## Films that contain potassium: ionisation energy, electron affinity and minimum direct gap

The following table covers 9 films that contain potassium. Their ionisation energy, electron affinity and minimum direct gap are not measured values but results of HSE06@PBE calculations that I carried out with GPAW 26.7.0. Before these calculations, I relaxed the crystal structures with PBEsol.

| crystal | crystal structure | film | ionisation energy (eV) | electron affinity (eV) | minimum direct gap (eV) |
|---|---|---|---|---|---|
| K3AuGe4(100) | Pmmn | 16.4 Å | 3.31 | 2.70 | 0.703 |
| KNaPtC2(11-20) | – | 10 Å, Na at the surface | 3.84 | 2.69 | 1.176 |
| KAlTe2(101) | I4/mcm | 5.3 Å | 4.99 | 1.96 | 3.132 |
| KI(001) | rock salt | 7.0 Å | 6.45 | 1.47 | 4.983 |
| CsKBr2(11-20) | P-3m1 | 9.4 Å | 6.61 | 1.45 | 5.154 |
| RbKPtC2(11-20) | – | 10 Å, Rb at the surface | 2.72 | 1.14 | 1.658 |
| KNaF2(11-20) | R-3m | 8.7 Å | 7.63 | 0.87 | 6.757 |
| KF(110) | rock salt | 15.0 Å | 7.42 | 0.75 | 6.669 |
| K2MgH2F2(001) | I4/mmm | 19.9 Å | 5.15 | 0.69 | 4.663 |

Of the crystals in the table, KNaF2(11-20) has the largest minimum direct gap (6.757 eV) and K3AuGe4(100) the smallest (0.703 eV). A larger minimum direct gap usually goes together with a higher ionisation energy in this table. The tendency does not hold for RbKPtC2(11-20) and K3AuGe4(100). The minimum direct gap is 1.658 eV for RbKPtC2(11-20) and 0.703 eV for K3AuGe4(100), so it is larger for RbKPtC2(11-20), whereas the ionisation energy of RbKPtC2(11-20) (2.72 eV) is lower than that of K3AuGe4(100) (3.31 eV).